## Crystals of three elements: density of states near the Fermi level, mean nearest-neighbour distance and Fermi velocity

The table lists the density of states near the Fermi level, mean nearest-neighbour distance and Fermi velocity of 7 crystals of three elements. All values were calculated with rSCAN in VASP.

| crystal | DOS within 0.2 eV of the Fermi level (states/eV per atom) | mean nearest-neighbour distance (Å) | mean Fermi velocity (×10⁵ m/s) |
|---|---|---|---|
| Au2PdSn (Heusler) | 0.4 | 2.8584 | 8.1 |
| Ga2TeS (P4/mmm) | 0.3 | 2.7941 | 9.3 |
| Li2GaAu (F-43m) | 0.3 | 2.6740 | 10.8 |
| LiGa2Rh (Heusler) | 0.3 | 2.5993 | 9.0 |
| TiAlCo2 (P4/mmm) | 0.3 | 2.5143 | 4.3 |
| VRuSi (half-Heusler) | 1.5 | 2.4612 | 2.4 |
| TiMoN2 (P-6m2) | 0.3 | 2.1469 | 2.2 |

In most pairs of crystals, the one with the larger mean nearest-neighbour distance also has the higher Fermi velocity. Au2PdSn and Li2GaAu go against this. Although Au2PdSn has the larger mean nearest-neighbour distance of the two (2.8584 Å and 2.6740 Å), its Fermi velocity of 8.1 ×10⁵ m/s is lower than the 10.8 ×10⁵ m/s of Li2GaAu. The mean Fermi velocity is 9.7 ×10⁵ m/s for the 3 crystals that contain gallium and 4.2 ×10⁵ m/s for all others. Li2GaAu has the highest Fermi velocity in the table, 10.8 ×10⁵ m/s. The lowest Fermi velocity belongs to TiMoN2, at 2.2 ×10⁵ m/s.